Band gaps across a set of crystals of three elements

Using VASP with r2SCAN+rVV10, the band gaps were calculated for 10 crystals of three elements. The table below shows what came out. The crystal structures used here were relaxed beforehand with a different method, rev-vdW-DF2. The mean atomic mass in the table comes from the formula of each crystal, not from the calculations.

| crystal | structure | mean atomic mass (u) | band gap (eV) |
|---|---|---|---|
| MgCu2O3 | P4mm | 33.23 | 0.000 |
| AlB2As3 | Cmcm | 45.56 | 0.523 |
| WMoO6 | Amm2 | 46.97 | 0.419 |
| CdGeS2 | I4/mcm | 62.29 | 0.000 |
| CdSn3O4 | Cm | 66.57 | 1.014 |
| TiTeS | P3m1 | 69.18 | 0.000 |
| Mo4SeS | P-3m1 | 82.47 | 0.000 |
| Zn2TeSe | C2/m | 84.33 | 0.000 |
| Sb2TeSe2 | R3m | 105.81 | 0.377 |
| Mo2Te3Se | Pmn2_1 | 108.95 | 0.785 |

If we pick out the 3 crystals that contain sulfur, their mean band gap comes to 0.000 eV. The others have a mean band gap of 0.445 eV. In this table, the mean atomic mass and the band gap do not seem to be related in any clear way.